## Results for crystals that contain beryllium: bulk modulus, entropy at 298 K, Grüneisen parameter and linear thermal expansion coefficient at 300 K

This table holds calculated bulk modulus, entropy at 298 K, Grüneisen parameter and linear thermal expansion coefficient at 300 K for 14 crystals that contain beryllium. The calculations used PET-OMAD-S and were run in UPET 0.3.1.

```
crystal   structure  bulk modulus (GPa)  entropy at 298 K (J/(K·mol of atoms))  Grüneisen parameter at 300 K  linear thermal expansion at 300 K (×10⁻⁶/K)
BeCu      CsCl type              137.43                                  23.00                         1.677                                        14.76
Be5Co         F-43m              145.34                                  12.89                         1.411                                        11.46
Be5Pt         F-43m              166.18                                  14.43                         1.613                                        10.59
BeRh      CsCl type              208.18                                  22.06                         1.893                                         9.93
Be2AlRh3      P-3m1              198.02                                  23.34                         1.831                                         9.57
BeAl2Rh3      P-3m1              193.30                                  24.56                         1.837                                         9.38
Be4Te3S       P-43m               63.31                                  24.21                         0.961                                         8.45
BeSnSb2       I-42d               50.25                                  35.48                         0.901                                         8.11
Zn2BeSe3      I-4m2               67.01                                  31.60                         0.839                                         7.66
Be4Se3S       P-43m               79.40                                  20.26                         0.817                                         6.80
Zn3BeTe4      P-43m               51.75                                  36.96                         0.703                                         6.63
BeCd2Se3      I-4m2               57.82                                  36.28                         0.623                                         5.78
BeO        wurtzite              209.39                                   7.44                         0.995                                         5.04
BeSnP2        I-42d               75.94                                  23.50                         0.498                                         3.80
```

Of all crystals listed, BeO has the highest bulk modulus (209.39 GPa) and BeSnSb2 the lowest (50.25 GPa). A higher bulk modulus tends to go with a lower entropy at 298 K. This is a tendency, not a strict rule. BeAl2Rh3 and Be4Se3S go against this tendency. BeAl2Rh3 has the higher bulk modulus of the two (193.30 GPa against 79.40 GPa). Yet its entropy at 298 K is higher: 24.56 J/(K·mol of atoms) against 20.26 J/(K·mol of atoms).